Calculated Fermi velocity and density of states near the Fermi level for crystals of two elements

For 10 crystals of two elements the Fermi velocity and density of states near the Fermi level were computed with r2SCAN, using Quantum ESPRESSO, and the results are listed below. All structures used here come from an earlier relaxation with PBEsol. The mean atomic mass column comes from the chemical formula alone, not from the calculations.

| crystal | structure | mean atomic mass (u) | mean Fermi velocity (×10⁵ m/s) | DOS within 0.2 eV of the Fermi level (states/eV per atom) |
|---|---|---|---|---|
| LiPd | WC type | 56.7 | 7.958 | 0.3 |
| BP | rock salt | 20.9 | 11.872 | 0.3 |
| LaS | rock salt | 85.5 | 8.776 | 0.5 |
| NiSi | rock salt | 43.4 | 8.787 | 0.5 |
| Cr3Mo | Cmmm | 63.0 | 5.307 | 0.6 |
| PtMo | WC type | 145.5 | 5.986 | 0.7 |
| NbCo3 | Cu3Au type | 67.4 | 2.905 | 0.8 |
| CuIr | WC type | 127.9 | 3.180 | 1.1 |
| CuRu | CsCl type | 82.3 | 4.061 | 1.2 |
| TiW | Cmmm | 115.9 | 4.247 | 1.3 |

In most cases, a crystal whose density of states near the Fermi level is higher has a Fermi velocity that is lower. An example that does not fit is TiW against NbCo3: 1.3 states/eV per atom against 0.8 states/eV per atom in density of states near the Fermi level, but 4.247 ×10⁵ m/s against 2.905 ×10⁵ m/s in Fermi velocity, so the Fermi velocity of TiW is higher.